## Crystals of the Cu3Au type: densities of states near the Fermi level

Below are the densities of states near the Fermi level of 17 crystals of the Cu3Au type. They were calculated with r2SCAN. The program was GPAW. The crystal structures had been relaxed beforehand with a different method, PBEsol. Mean atomic mass comes directly from the formula. The calculations do not produce it.

```
crystal  DOS within 0.2 eV of the Fermi level (states/eV per atom)  mean atomic mass (u)
Li3As                                                         0.44                  23.9
Mg3Al                                                         0.37                  25.0
ScAl3                                                         0.29                  31.5
Al3Rh                                                         0.28                  46.0
Mg3In                                                         0.37                  46.9
Mg3Sn                                                         0.36                  47.9
VZn3                                                          0.46                  61.8
Mg3Hg                                                         0.34                  68.4
Al3Au                                                         0.35                  69.5
NbZn3                                                         0.32                  72.3
ScIn3                                                         0.46                  97.4
LaIn3                                                         0.46                 120.8
NiW3                                                          0.71                 152.6
AlPt3                                                         0.65                 153.1
VIr3                                                          0.47                 156.9
GaPt3                                                         0.64                 163.7
InPt3                                                         0.71                 175.0
```

Take AlPt3 0.65 states/eV per atom, GaPt3 0.64 states/eV per atom, InPt3 0.71 states/eV per atom. These crystals differ in one element only, which moves down its group. The density of states near the Fermi level does not change in one direction throughout. In most cases, the crystal with the higher density of states near the Fermi level also has the higher mean atomic mass. Li3As and NbZn3 go against this tendency. The density of states near the Fermi level of Li3As is higher, at 0.44 states/eV per atom against 0.32 states/eV per atom. Yet its mean atomic mass is lower, at 23.9 u against 72.3 u. 3 crystals in the table contain platinum. Their mean density of states near the Fermi level is 0.67 states/eV per atom. The mean for the other crystals is 0.41 states/eV per atom.